**Density of states near the Fermi level and maximum shift of a host atom of point defects in crystals that contain molybdenum: calculated values**

The table lists the density of states near the Fermi level and maximum shift of a host atom of 11 point defects in crystals that contain molybdenum, which I calculated with r2SCAN in VASP.

```
crystal       crystal structure                                       defect  DOS within 0.4 eV of the Fermi level (states/eV per atom)  max. shift of a host atom (Å)
TaWMoP3                    P3m1            Ta interstitial, cell of 25 atoms                                                       0.43                           2.55
WMo2C3                    P-6m2             N interstitial, cell of 25 atoms                                                       0.17                           0.57
TaMoC2                    P-6m2                 Mo vacancy, cell of 35 atoms                                                       0.43                           0.20
Pt2MoSi3                 Pmc2_1                 Mo vacancy, cell of 23 atoms                                                       0.23                           0.15
TaNb2Al12Mo                Pmmm   Al vacancy (site 3 of 6), cell of 31 atoms                                                       0.26                           0.15
W4MoN5                    P-6m2                 Mo vacancy, cell of 39 atoms                                                       0.44                           0.14
WMo3N4                    P-6m2   Mo vacancy (site 2 of 2), cell of 31 atoms                                                       0.37                           0.10
TaWMoN3                      R3                 Mo vacancy, cell of 23 atoms                                                       0.25                           0.09
Nb2Mo2Si5Ge3               Amm2   Ge vacancy (site 3 of 3), cell of 35 atoms                                                       0.36                           0.08
Ta2WMoN4                   P3m1          Ta-on-Mo antisite, cell of 32 atoms                                                       0.27                           0.04
ReMo3                    P4/mmm  Mo vacancy (next to 8 Mo), cell of 31 atoms                                                       0.77                           0.03
```

There is no clear pattern connecting the maximum shift of a host atom with the density of states near the Fermi level in these data. Of all entries, the Ta interstitial in TaWMoP3 shows the largest maximum shift of a host atom, at 2.55 Å, while the smallest maximum shift of a host atom belongs to the Mo vacancy in ReMo3, at 0.03 Å.